### Electron affinity, ionisation energy and minimum direct gap of films that contain barium

The values in this table are calculated electron affinity, ionisation energy and minimum direct gap for 7 films that contain barium, obtained with HSE06@PBE as implemented in GPAW 26.7.0. All calculations use crystal structures relaxed previously with PBEsol.

| crystal | crystal structure | film | electron affinity (eV) | ionisation energy (eV) | minimum direct gap (eV) |
|---|---|---|---|---|---|
| Ba2SnO4(001) | – | 13 Å, Ba at the surface | 1.065 | 5.005 | 4.023 |
| BaZnAsF(100) | P4/nmm | 4.2 Å | 2.615 | 4.360 | 1.746 |
| BaCl2(001) | Pnma | 18.7 Å | 1.126 | 7.528 | 6.403 |
| BaCaS2(11-20) | R-3m | 8.5 Å | 1.579 | 4.812 | 3.324 |
| BaCaSn2S4(010) | – | 12 Å, Ca at the surface | 2.310 | 4.723 | 2.473 |
| BaSrO4(100) | Pmn2_1 | 7.6 Å | 0.799 | 4.714 | 3.915 |
| BaCa2F6(10-10) | P-3m1 | 7.0 Å | 1.169 | 9.041 | 7.953 |

The highest ionisation energy in the table belongs to BaCa2F6(10-10), at 9.041 eV, and the lowest to BaZnAsF(100), at 4.360 eV. Across the table, the minimum direct gap tends to be larger in crystals whose ionisation energy is higher. The tendency does not hold for BaCaS2(11-20) and BaSrO4(100). Although the ionisation energy of BaCaS2(11-20), 4.812 eV, is higher than that of BaSrO4(100), 4.714 eV, its minimum direct gap of 3.324 eV is smaller than the 3.915 eV of BaSrO4(100).